## Data set: density of states near the Fermi level and work function of films that contain silicon

GPAW 26.7.0 was used with PBEsol to calculate the density of states near the Fermi level and work function of the 10 films that contain silicon tabulated below. The crystal structures had been relaxed beforehand with PBE, not with the method used for these calculations.

| crystal | crystal structure | film | DOS within 0.2 eV of the Fermi level (states/eV per atom) | work function (eV) |
|---|---|---|---|---|
| LiYAlSi2(100) | Imm2 | 4.0 Å | 0.56 | 3.5 |
| VSi2(0001) | P6_222 | 10.6 Å | 0.91 | 4.2 |
| TiTaSi2Ge2(100) | C2 | 6.5 Å | 0.57 | 4.4 |
| WMo3Si2Ge2(100) | – | 10 Å, W at the surface | 0.74 | 4.4 |
| PdSi(010) | Pnma | 5.2 Å | 0.38 | 4.6 |
| TiPtSi2(100) | Pmn2_1 | 8.1 Å | 0.50 | 4.5 |
| ZrSi(010) | Cmcm | 19.9 Å | 0.58 | 3.3 |
| TaIrSi2(100) | Pmn2_1 | 10.3 Å | 0.45 | 4.6 |
| Ti2SiGe(100) | C2/m | 11.1 Å | 0.61 | 3.8 |
| NiPdSi2(100) | Pmn2_1 | 8.5 Å | 0.42 | 4.8 |

The highest density of states near the Fermi level in the table belongs to VSi2(0001) (0.91 states/eV per atom), and the lowest to PdSi(010) (0.38 states/eV per atom). As a rule, though not without exception, a larger work function is accompanied by a lower density of states near the Fermi level in this set. One counter-example is WMo3Si2Ge2(100), whose work function of 4.4 eV is larger than the 3.5 eV of LiYAlSi2(100). Even so, its density of states near the Fermi level is higher, at 0.74 states/eV per atom compared with 0.56 states/eV per atom.